# Calculated density of states near the Fermi level and density of crystals of two elements

Calculations with PBEsol in GPAW 26.7.0 were carried out for 17 crystals of two elements. The table gives the resulting density of states near the Fermi level and density. Unlike the other columns, the mean atomic mass is not obtained from the calculations but from the composition.

| crystal | DOS within 0.2 eV of the Fermi level (states/eV per atom) | mean atomic mass (u) | density (g/cm³) |
|---|---|---|---|
| Si7C3 (Imm2) | 0.164 | 23.3 | 2.9 |
| Mg3Au (P6_3/mmc) | 0.304 | 67.5 | 5.6 |
| Au3As (Cu3Au type) | 0.349 | 166.5 | 15.7 |
| AlGa (CsCl type) | 0.402 | 48.4 | 4.6 |
| In3Cu (I4/mmm) | 0.417 | 102.0 | 8.1 |
| V2O3 (R-3m) | 0.424 | 30.0 | 2.7 |
| GaIn (CsCl type) | 0.424 | 92.3 | 7.0 |
| MnZn3 (Cu3Au type) | 0.537 | 62.8 | 8.0 |
| RuGe (NiAs type) | 0.595 | 86.8 | 9.5 |
| NiBi (rock salt) | 0.642 | 133.8 | 11.6 |
| AlW (P3m1) | 0.694 | 105.4 | 11.2 |
| YSn3 (Fm-3m) | 0.705 | 111.3 | 7.0 |
| ScNi2 (cubic Laves) | 0.729 | 54.1 | 6.8 |
| CaIr2 (cubic Laves) | 0.972 | 141.5 | 13.4 |
| Mn3Si (Cu3Au type) | 1.022 | 48.2 | 7.2 |
| TiAu (CsCl type) | 1.368 | 122.4 | 12.1 |
| HfV2 (cubic Laves) | 2.192 | 93.5 | 9.8 |

The highest density in the table belongs to Au3As, at 15.7 g/cm³. The lowest belongs to V2O3, at 2.7 g/cm³. There is a general tendency for the mean atomic mass to be higher in crystals whose density is higher. Comparing RuGe with YSn3 gives a counterexample. The density is higher for RuGe (9.5 g/cm³ against 7.0 g/cm³), while the mean atomic mass is lower (86.8 u against 111.3 u). Although the atoms of YSn3 are heavier, it is the less dense of the two because they occupy more room: the volume per atom is 26.501 Å³ for YSn3 against 15.124 Å³ for RuGe. Averaged over the 3 crystals that contain gold, the density is 11.1 g/cm³. For the others the average is 7.8 g/cm³.